### Crystals that contain antimony and their calculated minimum direct gap, density, formation energy and volume per atom

The minimum direct gap, density, formation energy and volume per atom given here for 6 crystals that contain antimony were obtained by calculation, with MS0 as the method and VASP 6.6.1 as the code.

| crystal | minimum direct gap (eV) | density (g/cm³) | formation energy (eV/atom) | volume per atom (Å³) |
|---|---|---|---|---|
| Al3SbAsP (Imm2) | 1.75 | 3.5 | -0.52 | 24.3 |
| Ga3SbAsP (Imm2) | 0.56 | 5.1 | -0.26 | 23.9 |
| AlB2SbP2 (P3m1) | 1.31 | 3.8 | -0.10 | 16.8 |
| B3SbAsP (Imm2) | 1.05 | 5.0 | -0.01 | 14.3 |
| GaB2SbP2 (P3m1) | 1.17 | 4.6 | 0.00 | 16.6 |
| InB2SbP2 (P3m1) | 0.16 | 4.8 | 0.21 | 18.3 |

For most pairs of crystals in the table, the one whose density is higher has the smaller minimum direct gap. One exception is Ga3SbAsP compared with InB2SbP2. Although the density of Ga3SbAsP is higher, at 5.1 g/cm³ against 4.8 g/cm³, its minimum direct gap of 0.56 eV is larger than the 0.16 eV of InB2SbP2. The series AlB2SbP2 1.31 eV, GaB2SbP2 1.17 eV, InB2SbP2 0.16 eV differs in a single element that descends one group, and along it the minimum direct gap goes down each time. Of the crystals in the table, Al3SbAsP has the largest minimum direct gap, at 1.75 eV, and InB2SbP2 the smallest minimum direct gap, at 0.16 eV.